### Computed band gap, ionisation energy and electron affinity for films with (11-20) faces that contain arsenic

Calculations with AM05 in SIESTA have now been completed for 9 films with (11-20) faces that contain arsenic, and the table presents the resulting band gap, ionisation energy and electron affinity. Structural relaxation had been carried out in advance with PBE, and the resulting geometries were used as given.

| crystal | crystal structure | film | band gap (eV) | ionisation energy (eV) | electron affinity (eV) |
|---|---|---|---|---|---|
| Al2BiAs(11-20) | P3m1 | 6.4 Å | 0.306 | 4.50 | 4.192 |
| Ga2InSbAs2(11-20) | P3m1 | 6.4 Å | 0.452 | 4.80 | 4.344 |
| AlInAs2(11-20) | R3m | 6.3 Å | 0.512 | 5.08 | 4.573 |
| In3As2P(11-20) | P3m1 | 8.6 Å | 1.052 | 4.93 | 3.882 |
| Al5As3P2(11-20) | R3m | 8.0 Å | 1.207 | 5.35 | 4.144 |
| AlGa2InAs4(11-20) | R3m | 8.3 Å | 1.229 | 4.94 | 3.712 |
| In5AsP4(11-20) | R3m | 8.5 Å | 1.280 | 5.02 | 3.738 |
| Ga3SbAs2(11-20) | P3m1 | 4.2 Å | 1.414 | 5.01 | 3.592 |
| Al3AsP2(11-20) | P3m1 | 3.9 Å | 2.172 | 5.71 | 3.536 |

On the whole, band gap and electron affinity move in opposite directions across the table, although individual crystals depart from this. One departure from the trend concerns AlInAs2(11-20) and Al2BiAs(11-20). With a band gap of 0.512 eV, AlInAs2(11-20) lies above Al2BiAs(11-20) at 0.306 eV, but its electron affinity, 4.573 eV, is larger than that of Al2BiAs(11-20), 4.192 eV.